Calculations with PBEsol+D3(BJ), run in GPAW 26.7.0, gave the band gaps of 9 crystals that contain oxygen, which are listed in the table. The geometries came from an earlier relaxation with LDA. The column for mean atomic mass was filled in from the formulas, not from the calculations.

```
crystal    structure  mean atomic mass (u)  band gap (eV)
SiO2              Cc                 20.03            6.4
NaAlH2CO5       Imma                 14.40            5.2
CaZnSi2O6       C2/c                 25.76            4.3
SiGeO4          Pmma                 27.45            4.2
GeO2           Fd-3m                 34.88            2.9
MgZnO2          R-3m                 30.42            2.8
In2SiGeO7         Cm                 40.21            2.7
In2Ge2O7        C2/m                 44.26            2.2
GaInO3           R-3                 46.51            1.9
```

The largest band gap in the table was found for SiO2 (6.4 eV), the smallest band gap for GaInO3 (1.9 eV). The mean atomic mass and the band gap mostly ran in opposite directions: crystals with a higher mean atomic mass generally showed a smaller band gap.

Comparing SiO2 with NaAlH2CO5 went against the tendency: the mean atomic mass of SiO2 was higher (20.03 u against 14.40 u), yet its band gap was larger (6.4 eV against 5.2 eV). Among the crystals in the table, 3 contain indium. Their mean band gap came to 2.3 eV, while the remaining crystals averaged 4.3 eV.